Below are calculated bulk modulus and volume per atom for 12 crystals of space group Pmm2. The calculations used PET-OMat-S and ran in UPET. The mean atomic mass is not a calculated result. It follows directly from each formula.

| crystal | bulk modulus (GPa) | mean atomic mass (u) | volume per atom (Å³) |
|---|---|---|---|
| In2Co3Pd3Bi2 | 97 | 114.37 | 18.7 |
| CoCuRu2 | 202 | 81.15 | 12.7 |
| MgBeCd2Se4 | 49 | 71.75 | 25.6 |
| CuAuSb | 91 | 127.43 | 19.1 |
| AlNi2Cu | 161 | 51.98 | 11.7 |
| Sr2InSbS6 | 39 | 60.42 | 27.2 |
| CoNiPtRu | 204 | 103.44 | 12.8 |
| AlTlAsP | 57 | 84.31 | 25.7 |
| Zr2PdPtSiGe | 136 | 97.44 | 19.4 |
| ZnRuB4 | 203 | 34.95 | 9.2 |
| CrMoN2 | 351 | 43.99 | 9.2 |
| AlGaIn2P4 | 69 | 56.28 | 23.5 |

As a rule, the volume per atom goes down as the bulk modulus goes up. It is a tendency, not a law. The tendency does not hold for CoNiPtRu and AlNi2Cu. With 204 GPa against 161 GPa, CoNiPtRu has the higher bulk modulus, but with 12.8 Å³ against 11.7 Å³, its volume per atom is larger.

At the top for bulk modulus stands CrMoN2, with 351 GPa. At the bottom stands Sr2InSbS6, with 39 GPa. On average, the bulk modulus is 68 GPa for the 3 crystals that contain indium, and 162 GPa for the others.